Calculations with PBEsol in Quantum ESPRESSO supplied the maximum zone-centre phonon frequency without LO shift, minimum optical phonon frequency, mean nearest-neighbour distance and density of states near the Fermi level of the 8 crystals that contain boron shown in the table.

| crystal | structure | max. phonon at Γ, no LO shift (cm⁻¹) | min. optical phonon at Γ (cm⁻¹) | mean nearest-neighbour distance (Å) | DOS within 0.2 eV of the Fermi level (states/eV per atom) |
|---|---|---|---|---|---|
| NiB | NiAs type | 1002.5 | 208.63 | 1.9186 | 0.6 |
| MnB2 | P6/mmm | 888.7 | 389.49 | 1.8897 | 0.3 |
| SrHfB2C2 | P-3m1 | 869.9 | 133.57 | 2.0168 | 0.2 |
| BSi2Sb | I-42d | 703.6 | 104.32 | 2.1761 | 0.1 |
| ScCo3B2 | P6/mmm | 691.3 | 163.00 | 2.1531 | 0.5 |
| FeW2B2 | Immm | 665.6 | 173.88 | 2.0954 | 0.5 |
| NiW2B2 | Immm | 652.7 | 160.89 | 2.0848 | 0.3 |
| YCo2B2 | I4/mmm | 609.7 | 168.21 | 2.1569 | 0.3 |

A higher minimum optical phonon frequency tends to go with a higher density of states near the Fermi level, although not in every case. Take MnB2 and ScCo3B2. The minimum optical phonon frequency of MnB2 is higher, 389.49 cm⁻¹ against 163.00 cm⁻¹, but its density of states near the Fermi level, 0.3 states/eV per atom, is lower than that of ScCo3B2, 0.5 states/eV per atom. The density of states near the Fermi level is highest for NiB, with 0.6 states/eV per atom, and lowest for BSi2Sb, with 0.1 states/eV per atom.